## Density of states near the Fermi level, density and mean nearest-neighbour distance of crystals that contain silicon

The table lists density of states near the Fermi level, density and mean nearest-neighbour distance for 13 crystals that contain silicon, calculated with revPBE in SIESTA. Mean atomic masses come from the formulas, not from the calculations.

| crystal | structure | DOS within 0.2 eV of the Fermi level (states/eV per atom) | density (g/cm³) | mean nearest-neighbour distance (Å) | mean atomic mass (u) |
|---|---|---|---|---|---|
| Si3Sn | Pmma | 0.138 | 3.48 | 2.4575 | 51 |
| Si2C | P-3m1 | 0.154 | 2.40 | 2.0240 | 23 |
| SiC | Imm2 | 0.252 | 3.06 | 1.8057 | 20 |
| Ni3PdSi4 | Pm | 0.294 | 6.21 | 2.3405 | 49 |
| Ni3PtSi4 | Pm | 0.294 | 7.60 | 2.3361 | 60 |
| NiPdPt2Si4 | Pm | 0.312 | 9.38 | 2.4102 | 83 |
| Ni2Pt2Si3Ge | Pm | 0.312 | 9.51 | 2.4113 | 83 |
| NiIrRuSi6 | Imm2 | 0.361 | 6.42 | 2.4003 | 58 |
| BaIn4Si3 | P4/mmm | 0.457 | 5.19 | 2.9013 | 85 |
| ZrNbSi4 | Amm2 | 0.472 | 5.08 | 2.5663 | 49 |
| ZrTaSi4 | Amm2 | 0.473 | 6.60 | 2.5678 | 64 |
| TiPtSi | F222 | 0.892 | 9.67 | 2.6281 | 90 |
| TaCr3Si4 | R3 | 0.909 | 7.00 | 2.3717 | 56 |

TiPtSi has the highest density in the table, 9.67 g/cm³, and Si2C the lowest, 2.40 g/cm³. The density and the mean atomic mass tend to rise together: a higher density mostly comes with a higher mean atomic mass. The trend fails for Ni3PtSi4 against BaIn4Si3. Density: 7.60 g/cm³ and 5.19 g/cm³. Mean atomic mass: 60 u and 85 u. So Ni3PtSi4 has the higher density, yet its mean atomic mass is lower. Although the atoms of BaIn4Si3 are heavier than those of Ni3PtSi4, BaIn4Si3 is less dense. The reason is volume per atom: 27.2 Å³ for BaIn4Si3, 13.2 Å³ for Ni3PtSi4. Averaged over the 4 crystals that contain platinum, the density is 9.04 g/cm³. The remaining crystals average 5.05 g/cm³.